### Minimum direct gaps across crystals that contain aluminium

Values for minimum direct gaps of 14 crystals that contain aluminium come from DD-RSH-CAM calculations run in VASP. Relaxation was done separately, with r2SCAN. Mean atomic mass comes straight from the formula, not from the calculations.

\begin{tabular}{lrr}
\hline
crystal & minimum direct gap (eV) & mean atomic mass (u) \\
\hline
Al3Ga3Sb5As (P3m1) & 0.6 & 81.2 \\
AlSb (wurtzite) & 1.6 & 74.4 \\
AlGaAu2S4 (I-4) & 1.8 & 77.4 \\
Al2GeSe (I-42d) & 2.1 & 51.4 \\
AlSb (zinc blende) & 2.1 & 74.4 \\
Al3Ga3AsP5 (P3m1) & 2.4 & 43.3 \\
AlAs (wurtzite) & 2.5 & 51.0 \\
Al3CuAs2S2 (P-4m2) & 2.6 & 44.8 \\
AlAs (zinc blende) & 2.8 & 51.0 \\
Sc2AlInN4 (P3m1) & 3.0 & 36.0 \\
AlGaAg2S4 (I-4) & 3.3 & 55.1 \\
GaAl3N4 (P-43m) & 5.4 & 25.8 \\
AlN (wurtzite) & 6.4 & 20.5 \\
ScAlO3 (R3c) & 8.4 & 24.0 \\
\hline
\end{tabular}

The minimum direct gap and the mean atomic mass tend to move in opposite directions: larger minimum direct gap, lower mean atomic mass. AlGaAg2S4 breaks the pattern relative to Al3Ga3AsP5, with a larger minimum direct gap (3.3 eV vs 2.4 eV) but a higher mean atomic mass (55.1 u vs 43.3 u). At 8.4 eV, the minimum direct gap of ScAlO3 is the largest here. The minimum direct gap of Al3Ga3Sb5As, 0.6 eV, is the smallest.